## Comparison of crystals of space group Pm-3 by elastic constant C44, lattice parameter a and elastic constant C11

We calculated the elastic constant C44, lattice parameter a and elastic constant C11 of 8 crystals of space group Pm-3 with SevenNet-0 in SevenNet and list the results below.

| crystal | C44 (GPa) | a (Å) | C11 (GPa) |
|---|---|---|---|
| V6SiSn | 54.87 | 4.837 | 231 |
| V6GeSn | 52.35 | 4.868 | 220 |
| Nb6GaPb | 40.57 | 5.286 | 253 |
| V6SnPb | 35.17 | 4.991 | 217 |
| Zr6ZnPt | 14.57 | 5.475 | 118 |
| Zr6ZnCo | 14.00 | 5.443 | 113 |
| Zr6ZnPd | 13.99 | 5.499 | 125 |
| Zr6ZnCu | 12.57 | 5.492 | 128 |

Ordered by elastic constant C44, the crystals fall roughly into the reverse order of lattice parameter a. The trend does not hold for Nb6GaPb relative to V6SnPb. The elastic constant C44 is higher for Nb6GaPb (40.57 GPa) than for V6SnPb (35.17 GPa), while the lattice parameter a is larger for Nb6GaPb (5.286 Å) than for V6SnPb (4.991 Å). The smallest lattice parameter a, 4.837 Å, belongs to V6SiSn, and the largest, 5.499 Å, to Zr6ZnPd. Averaged over the 3 crystals that contain vanadium, the lattice parameter a is 4.899 Å, against 5.439 Å for the rest.